Table of defect formation energy and maximum shift of a host atom for point defects in crystals that contain aluminium

The table lists the defect formation energy and maximum shift of a host atom of 11 point defects in crystals that contain aluminium. All values were calculated with PET-MAD-S 1.6 in UPET.

| crystal | crystal structure | defect | defect formation energy (eV) | max. shift of a host atom (Å) |
|---|---|---|---|---|
| Al4GaSbAs4 | R3m | Ga interstitial, cell of 41 atoms | 1.85 | 0.147 |
| Al3Ga3As2P4 | Pmm2 | H interstitial, cell of 25 atoms | 1.36 | 0.524 |
| AlGa4In3P8 | Pm | P vacancy (site 8 of 8), cell of 31 atoms | 3.05 | 0.664 |
| Al | P6_3/mmc | Al vacancy (site 1 of 2), cell of 35 atoms | 0.63 | 0.049 |
| AlCu | R-3m | Al vacancy, cell of 31 atoms | 1.13 | 0.062 |
| AlGaInAs3 | P3m1 | In-on-As antisite (next to 1 Al and 3 In), cell of 24 atoms | 2.68 | 0.279 |
| Sc3AlCu2 | P4/mmm | Al-on-Cu antisite, cell of 24 atoms | −0.31 | 0.110 |
| MgAl2Ir | Heusler | Ir-on-Al antisite, cell of 32 atoms | 0.84 | 0.274 |
| NbAl10Mo | P312 | Nb-on-Al antisite (site 1 of 5), cell of 36 atoms | 0.13 | 0.098 |
| GaAlAs2 | C222 | As vacancy (site 2 of 2), cell of 23 atoms | 3.95 | 0.565 |
| Al6Cu2Ru | P-3m1 | Al-on-Cu antisite, cell of 36 atoms | 0.81 | 0.138 |

The maximum shift of a host atom ranges from 0.049 Å for the Al vacancy in Al to 0.664 Å for the P vacancy in AlGa4In3P8. The maximum shift of a host atom and the defect formation energy tend to rise together. A larger maximum shift of a host atom mostly goes with a higher defect formation energy. The Al-on-Cu antisite in Sc3AlCu2 is an exception. Its maximum shift of a host atom is larger than that of the Al vacancy in Al (0.110 Å against 0.049 Å). But its defect formation energy is lower: −0.31 eV against 0.63 eV. The mean maximum shift of a host atom is 0.436 Å for the crystals that contain gallium. There are 5 of them. The mean for all other crystals is 0.122 Å. The In-on-As antisite in AlGaInAs3 and the Ir-on-Al antisite in MgAl2Ir are close in maximum shift of a host atom (0.279 Å and 0.274 Å). They are far apart in defect formation energy (2.68 eV and 0.84 eV).

Defect energies here are for neutral defects. Atoms come from or go to the pure elements.